Using GPAW with PBEsol, the lattice parameter a, Fermi velocity and density of states near the Fermi level were calculated for 7 crystals with the rock-salt structure that contain arsenic. The table below shows what came out.

```json
[
  {"crystal": "BAs", "a (Å)": 4.57, "mean Fermi velocity (×10⁵ m/s)": 12.17, "DOS within 0.2 eV of the Fermi level (states/eV per atom)": 0.387},
  {"crystal": "HfAs", "a (Å)": 5.37, "mean Fermi velocity (×10⁵ m/s)": 8.36, "DOS within 0.2 eV of the Fermi level (states/eV per atom)": 0.448},
  {"crystal": "ZrAs", "a (Å)": 5.40, "mean Fermi velocity (×10⁵ m/s)": 7.41, "DOS within 0.2 eV of the Fermi level (states/eV per atom)": 0.491},
  {"crystal": "AsTe", "a (Å)": 5.84, "mean Fermi velocity (×10⁵ m/s)": 15.23, "DOS within 0.2 eV of the Fermi level (states/eV per atom)": 0.516},
  {"crystal": "MnAs", "a (Å)": 5.06, "mean Fermi velocity (×10⁵ m/s)": 6.25, "DOS within 0.2 eV of the Fermi level (states/eV per atom)": 0.633},
  {"crystal": "TiAs", "a (Å)": 5.13, "mean Fermi velocity (×10⁵ m/s)": 4.51, "DOS within 0.2 eV of the Fermi level (states/eV per atom)": 0.744},
  {"crystal": "NbAs", "a (Å)": 5.21, "mean Fermi velocity (×10⁵ m/s)": 5.52, "DOS within 0.2 eV of the Fermi level (states/eV per atom)": 0.857}
]
```

As a rule, crystals with a higher density of states near the Fermi level have a lower Fermi velocity, though the rule does not hold in every case. AsTe does not follow this pattern. Its density of states near the Fermi level of 0.516 states/eV per atom is higher than the 0.448 states/eV per atom of HfAs, yet its Fermi velocity, 15.23 ×10⁵ m/s, is higher than that of HfAs (8.36 ×10⁵ m/s).